Calculations with PET-OMAD-S in UPET gave the mean nearest-neighbour distance and surface energy listed here for 15 films that contain lead.

```
crystal           crystal structure    film  mean nearest-neighbour distance (Å)  surface energy (J/m²)
Pb2TeSe(010)                   C2/m  17.8 Å                                2.953                  0.345
Ca2PbO4(010)                   Pbam  19.8 Å                                2.215                  1.077
Cd2Pb3Te5(100)                 C2/m  12.8 Å                                2.925                  0.348
Pb3Se2S(001)                   Immm   6.5 Å                                2.945                  0.594
WPb2(0001)                   P6_222  12.7 Å                                2.851                  0.500
Pb3Te2Se(10-10)               P-3m1  11.6 Å                                3.007                  0.435
SnPbSeS(11-20)                  R3m   4.3 Å                                2.660                  0.233
GeSn2Pb3(11-20)                P3m1   9.5 Å                                2.821                  0.477
PbSnS2(11-20)                  R-3m   8.4 Å                                2.654                  0.288
SnPb4Se5(11-20)                R-3m   6.4 Å                                2.813                  0.562
PbSe(110)                 rock salt   8.7 Å                                2.860                  0.335
SiGe2Pb(100)                 Pmn2_1   4.2 Å                                2.546                  0.651
MgPb(100)                      C2/m  21.9 Å                                3.140                  0.427
PbTe(010)                 NiAs type  15.5 Å                                3.136                  0.295
Pb4TeSeS2(11-20)                R3m   4.4 Å                                2.775                  0.251
```

Of all entries, the surface energy was highest for Ca2PbO4(010) (1.077 J/m²) and lowest for SnPbSeS(11-20) (0.233 J/m²). In this set, the mean nearest-neighbour distance did not follow the surface energy in any recognisable pattern.